Iodine-doped crystals: change in volume per atom, density of states near the Fermi level and distance to the site's neighbours

For each of 18 iodine-doped crystals, the table gives change in volume per atom, density of states near the Fermi level and distance to the site's neighbours. Values are results of PBE+D3(BJ) calculations carried out with GPAW 26.7.0.

```
crystal,crystal structure,defect,change in volume (%),DOS within 0.4 eV of the Fermi level (states/eV per atom),mean distance to neighbours (Å)
HfSiTe,P4/nmm,"I-doped, cell of 24 atoms",3.0,0.236,2.964
TaMoTeSe3,P3m1,"I-doped, cell of 24 atoms",0.5,0.315,2.815
Ta2W2TeSe7,P3m1,"I-doped, cell of 36 atoms",0.3,0.404,2.779
Pt3Te2Se4,P3m1,"I-doped, cell of 36 atoms",2.0,0.344,2.729
GaCuSb2Te5,P3m1,"I-doped, cell of 36 atoms",1.3,0.325,3.164
TaS2,R-3m,"I-doped, cell of 24 atoms",4.6,0.483,2.861
TaMoSe4,P-6m2,"I-doped, cell of 24 atoms",0.5,0.405,2.745
Hf4Te5Se3,P3m1,"I-doped, cell of 36 atoms",0.5,0.271,2.969
TaWSe3S,P3m1,"I-doped, cell of 24 atoms",2.2,0.280,2.821
TaWS4,P-6m2,"I-doped, cell of 24 atoms",3.8,0.254,2.815
TaSn2SeS5,P3m1,"I-doped, cell of 36 atoms",3.0,0.211,2.927
IrRuBr6,P-31m,"I-doped, cell of 24 atoms",1.4,0.385,2.659
Pt2Te2SeS,P3m1,"I-doped, cell of 24 atoms",4.6,0.353,2.770
TaSnSe4,P-3m1,"I-doped, cell of 24 atoms",3.8,0.428,3.014
NbWTe2Se2,P3m1,"I-doped, cell of 24 atoms",0.6,0.330,2.818
ScNbSe2S2,P3m1,"I-doped, cell of 24 atoms",3.8,0.557,2.858
VMoS4,P-6m2,"I-doped, cell of 24 atoms",1.9,0.357,2.738
Pt2TeSeS2,Pm,"I-doped, cell of 24 atoms",2.2,0.319,2.690
```

No clear relation between the density of states near the Fermi level and the distance to the site's neighbours is apparent in this table. At the upper end of the density of states near the Fermi level range is I-doped ScNbSe2S2 with 0.557 states/eV per atom. At the lower end is I-doped TaSn2SeS5 with 0.211 states/eV per atom.